### Calculated elastic constant C11 and maximum zone-centre phonon frequency without LO shift of crystals of space group P4/mmm

The table below lists the elastic constant C11 and maximum zone-centre phonon frequency without LO shift of 11 crystals of space group P4/mmm, as calculated with MACE-MPA-0 in MACE.

```
crystal      C11 (GPa)  max. phonon at Γ, no LO shift (cm⁻¹)
Y3Zn2Pd         102.30                                   132
FePdIr6         490.86                                   198
Ni2PdPt         305.20                                   223
Pt2SiGe         120.22                                   269
Al2NiCu         182.04                                   328
YScN2           374.86                                   518
Ba2LaVCu2O8     223.13                                   592
Nd2TiAlO6       319.74                                   662
La2ScInO6       259.68                                   756
LaAl2FeO6       252.23                                   791
LaTiAl2O6       342.17                                   889
```

No crystal in the table exceeded FePdIr6 in elastic constant C11 (490.86 GPa), and none fell below Y3Zn2Pd (102.30 GPa). No clear relation between the maximum zone-centre phonon frequency without LO shift and the elastic constant C11 was apparent in this table.